The table below lists the volume per atom and formation energy of 12 crystals of space group C2/m that contain selenium, calculated with PET-MAD-S 1.6+D3(BJ) in UPET 0.3.1.

| crystal | volume per atom (Å³) | formation energy (eV/atom) |
|---|---|---|
| Hf3Se2S4 | 23.4 | −1.78 |
| ZrHf2Se6 | 25.2 | −1.56 |
| Mo2SeS3 | 18.6 | −0.99 |
| Ga2SeS | 23.0 | −0.76 |
| Ga3Te2Se | 29.0 | −0.50 |
| PtSnSe2S2 | 22.9 | −0.48 |
| Bi2TeSeS | 29.6 | −0.43 |
| Bi2TeSe2 | 30.7 | −0.41 |
| Bi2Sb2Se5S | 27.4 | −0.38 |
| Sb4Se3S3 | 25.7 | −0.29 |
| BiSbTe2Se | 31.9 | −0.29 |
| Sb2Te2Se | 30.8 | −0.18 |

Start with the extremes: the formation energy is highest for Sb2Te2Se, at −0.18 eV/atom, and lowest for Hf3Se2S4, at −1.78 eV/atom. As a rule, the larger the volume per atom, the higher the formation energy, though not without exceptions.

One pair that goes against it is ZrHf2Se6 (volume per atom 25.2 Å³, formation energy −1.56 eV/atom) and PtSnSe2S2 (volume per atom 22.9 Å³, formation energy −0.48 eV/atom). ZrHf2Se6 has the larger volume per atom, yet its formation energy is lower. Bi2TeSeS and Sb4Se3S3 also break the trend. Of the two, Bi2TeSeS has the larger volume per atom, 29.6 Å³ compared with 25.7 Å³, yet its formation energy, −0.43 eV/atom, is lower than that of Sb4Se3S3, −0.29 eV/atom. A similar volume per atom does not mean a similar formation energy. Hf3Se2S4 and Ga2SeS have a volume per atom of 23.4 Å³ and 23.0 Å³, but a formation energy of −1.78 eV/atom and −0.76 eV/atom. Keep in mind that such calculations cannot show whether every one of these crystals can be made, and some are known only on paper.